**Calculated volume per atom and density of crystals of space group P3m1 that contain tin**

The table below lists the volume per atom and density of 10 crystals of space group P3m1 that contain tin, calculated with revTPSS in VASP. The mean atomic mass is obtained from the composition and does not depend on the calculations.

<table>
<tr><th>crystal</th><th>volume per atom (Å³)</th><th>mean atomic mass (u)</th><th>density (g/cm³)</th></tr>
<tr><td>Si3SnC4</td><td>11.70</td><td>31</td><td>4.454</td></tr>
<tr><td>Si2GeSn</td><td>24.39</td><td>62</td><td>4.213</td></tr>
<tr><td>Si3Sn</td><td>23.47</td><td>51</td><td>3.590</td></tr>
<tr><td>SiSn</td><td>27.11</td><td>73</td><td>4.496</td></tr>
<tr><td>Si5Sn</td><td>22.32</td><td>43</td><td>3.213</td></tr>
<tr><td>GeSnSeS</td><td>23.93</td><td>76</td><td>5.246</td></tr>
<tr><td>Si5Ge2Sn</td><td>21.85</td><td>51</td><td>3.842</td></tr>
<tr><td>Mg4SiSnO8</td><td>11.41</td><td>27</td><td>3.868</td></tr>
<tr><td>Ge7Sn</td><td>24.62</td><td>78</td><td>5.288</td></tr>
<tr><td>SnPbSeS</td><td>27.43</td><td>109</td><td>6.614</td></tr>
</table>

Of the crystals in the table, SnPbSeS has the largest volume per atom at 27.43 Å³, and Mg4SiSnO8 the smallest at 11.41 Å³. There is a general tendency for the volume per atom to be larger in crystals with a higher mean atomic mass.

The tendency does not hold for GeSnSeS and Si2GeSn: with 76 u the mean atomic mass of GeSnSeS is higher than the 62 u of Si2GeSn, while the volume per atom of GeSnSeS, 23.93 Å³, is smaller than that of Si2GeSn, 24.39 Å³. The mean volume per atom is 20.32 Å³ for the 7 crystals that contain silicon and 25.33 Å³ for all other crystals in the table. Whether all of these crystals can actually be prepared is not determined by the calculations, and several of them exist only on paper.